**Crystals of two elements: calculated density of states near the Fermi level and Fermi velocity**

In the table, calculated values of the density of states near the Fermi level and Fermi velocity are given for 15 crystals of two elements. The calculations were performed with VASP 6.6.1 at the r2SCAN level. Structural relaxation had been performed with PBE before the calculations reported here. The mean atomic mass was determined from the formula of each crystal, not from the calculations.

| crystal | DOS within 0.2 eV of the Fermi level (states/eV per atom) | mean Fermi velocity (×10⁵ m/s) | mean atomic mass (u) |
|---|---|---|---|
| WMo (Imma) | 0.5 | 7.624 | 139.9 |
| Pd2Pt (CdI2 type) | 1.9 | 3.037 | 136.0 |
| CoIr (R-3m) | 1.2 | 3.987 | 125.6 |
| TiW (Imma) | 1.1 | 3.502 | 115.9 |
| TiTa (Cmmm) | 1.7 | 3.574 | 114.4 |
| RhRu2 (CdI2 type) | 1.0 | 5.441 | 101.7 |
| Ru3Mo (P-6m2) | 0.9 | 4.849 | 99.8 |
| NiPd (C2/m) | 1.1 | 2.913 | 82.6 |
| Co2Pd (I4/mmm) | 0.8 | 3.943 | 74.8 |
| Co3Pd (P-6m2) | 0.8 | 3.570 | 70.8 |
| Ga2Co (P4/mmm) | 0.4 | 5.892 | 66.1 |
| Nb2C (CdI2 type) | 0.3 | 3.413 | 65.9 |
| ZnNi (P4/mmm) | 0.3 | 7.275 | 62.0 |
| AlNi (Pmmn) | 0.6 | 4.687 | 42.8 |
| TiSi (Cmmm) | 0.5 | 4.751 | 38.0 |

A higher mean atomic mass is, in most cases, accompanied by a higher density of states near the Fermi level. A departure from this tendency is seen for WMo and NiPd. Although the mean atomic mass of WMo (139.9 u) is higher than that of NiPd (82.6 u), its density of states near the Fermi level is lower, at 0.5 states/eV per atom against 1.1 states/eV per atom.